The table below lists the band gap, density and volume per atom of 11 crystals of four elements, all calculated with r2SCAN in GPAW 26.7.0.

| crystal | structure | band gap (eV) | density (g/cm³) | volume per atom (Å³) |
|---|---|---|---|---|
| Cu2HgSiO4 | Pmn2_1 | 0.000 | 7.22 | 12.1 |
| BaLaAuSi3 | Amm2 | 0.000 | 6.28 | 24.6 |
| Ti4Mo2CN | P-3m1 | 0.000 | 6.38 | 13.3 |
| RbWP2F | P4/mmm | 0.000 | 5.81 | 20.0 |
| Ti2TaPd3Si3 | Amm2 | 0.000 | 8.42 | 14.9 |
| Al2InBP4 | P3m1 | 0.376 | 3.21 | 19.6 |
| AlBPN | R3m | 1.095 | 2.99 | 11.5 |
| ZnCdTeSe | R3m | 1.198 | 5.60 | 28.5 |
| NaBiPI | R3m | 1.263 | 5.45 | 29.7 |
| SrLi2GeS4 | I-42m | 2.548 | 2.97 | 21.1 |
| Cs2YAgCl6 | Fm-3m | 4.406 | 3.65 | 30.7 |

- Here is another way to group the data. Taking only the 3 crystals that contain silicon, the mean band gap is 0.000 eV. All the others give 1.361 eV.
- Next, compare band gap and density. In this table, a larger band gap usually goes along with a lower density.
- Exceptions do occur, such as ZnCdTeSe compared with Al2InBP4. With 1.198 eV against 0.376 eV, ZnCdTeSe has the larger band gap, but its density (5.60 g/cm³) is higher than that of Al2InBP4 (3.21 g/cm³).

Whether all of these crystals can be made is not something these calculations show. Some of them exist only on paper.